## The density and band gap of crystals of space group P4/nbm from calculation

The table that follows gives calculated values of density and band gap for 12 crystals of space group P4/nbm. All calculations were run in VASP with PBEsol.

| crystal | density (g/cm³) | band gap (eV) |
|---|---|---|
| PtGe4 | 9.16 | 0.00 |
| LaGa6 | 6.76 | 0.00 |
| LaSi6 | 4.14 | 0.00 |
| AuBi4 | 11.98 | 0.00 |
| ZrHfSe4 | 7.01 | 0.26 |
| ZrHfS4 | 5.54 | 0.71 |
| Na2CaV4O12 | 3.01 | 2.82 |
| ZrTiO4 | 5.39 | 2.93 |
| Na2SrV4O12 | 3.16 | 2.97 |
| ZrSiO4 | 5.24 | 3.45 |
| ZrHfO4 | 8.52 | 3.80 |
| HfSiO4 | 7.90 | 4.00 |

No clear relation between band gap and density emerges from this table. The highest density in the table, 11.98 g/cm³, belongs to AuBi4, whereas Na2CaV4O12 has the lowest, 3.01 g/cm³. No consistent trend appears in ZrHfO4 8.52 g/cm³, ZrHfS4 5.54 g/cm³, ZrHfSe4 7.01 g/cm³: going down the group, the density rises at some steps and falls at others. Calculations with PBEsol tend to give band gaps smaller than the measured ones.